Below are 8 point defects in crystals that contain lanthanum with their substitution energy, distance to the site's neighbours, change in volume per atom and maximum gap near the Fermi level. All values are calculated: PBEsol, run in VASP.

| crystal | crystal structure | defect | substitution energy (eV) | mean distance to neighbours (Å) | change in volume (%) | max. gap near the Fermi level (eV) |
|---|---|---|---|---|---|---|
| LaAlTe3 | I-4m2 | Sr-doped, cell of 25 atoms | 0.7 | 3.200 | 0.805 | 0.2 |
| LaZnAgAs2 | P3m1 | Pb-doped, cell of 30 atoms | 1.7 | 2.867 | 2.864 | 0.3 |
| La2O3 | C2/m | F-doped, −1% biaxial strain in the (11-20) plane, cell of 30 atoms | 0.7 | 2.789 | 0.741 | 3.4 |
| KLaSiS4 | P2_1/m | Y-doped, cell of 28 atoms | 0.3 | 2.780 | −0.947 | 2.5 |
| LaAlO3 | Imma | Zr-doped, cell of 40 atoms | 3.4 | 2.614 | −0.361 | 3.1 |
| LaY2AlO6 | R3 | Sr-doped, cell of 30 atoms | 4.2 | 2.489 | 0.634 | 3.9 |
| LaTaN2O | Fmmm | Se-doped, cell of 30 atoms | 2.5 | 2.410 | 4.319 | 0.4 |
| LaYAl2O6 | R32 | Si-doped, cell of 40 atoms | 3.4 | 1.800 | −0.834 | 4.4 |

The distance to the site's neighbours and the maximum gap near the Fermi level tend to move in opposite directions here. Compare F-doped La2O3 and Se-doped LaTaN2O. The distance to the site's neighbours of F-doped La2O3 is larger (2.789 Å against 2.410 Å), but its maximum gap near the Fermi level, 3.4 eV, is larger than that of Se-doped LaTaN2O, 0.4 eV.

The energies assume neutral defects. Atoms added or removed come from or go to the pure elements.